## Crystals with the cubic perovskite structure: lattice parameter a and density

For this report, 10 crystals with the cubic perovskite structure were studied. Their lattice parameter a and density, as calculated with PBEsol in VASP, are shown in the table. The column with the mean atomic mass follows from the formula alone and is not a calculated result.

```
crystal  a (Å)  density (g/cm³)  mean atomic mass (u)
LiNbO3    3.92             4.07                  29.6
MgTiS3    4.65             2.79                  33.7
SrVO3     3.82             5.57                  37.3
SrFeO3    3.78             5.87                  38.3
SiAsP3    4.62             3.29                  39.2
KTaO3     3.99             7.01                  53.6
LiSnBr3   5.73             3.22                  73.1
BeTeSe3   5.27             4.25                  74.7
KMgI3     5.75             3.88                  88.8
CsPbCl3   5.62             4.23                  89.3
```

Looking at the lattice parameter a, the two ends of the range are KMgI3 with 5.75 Å and SrFeO3 with 3.78 Å. There is a general tendency for the lattice parameter a and the mean atomic mass to rise together, so a larger lattice parameter a usually comes with a higher mean atomic mass. LiNbO3 departs from this tendency: its lattice parameter a is larger than that of SrFeO3 (3.92 Å against 3.78 Å), yet its mean atomic mass is lower (29.6 u against 38.3 u).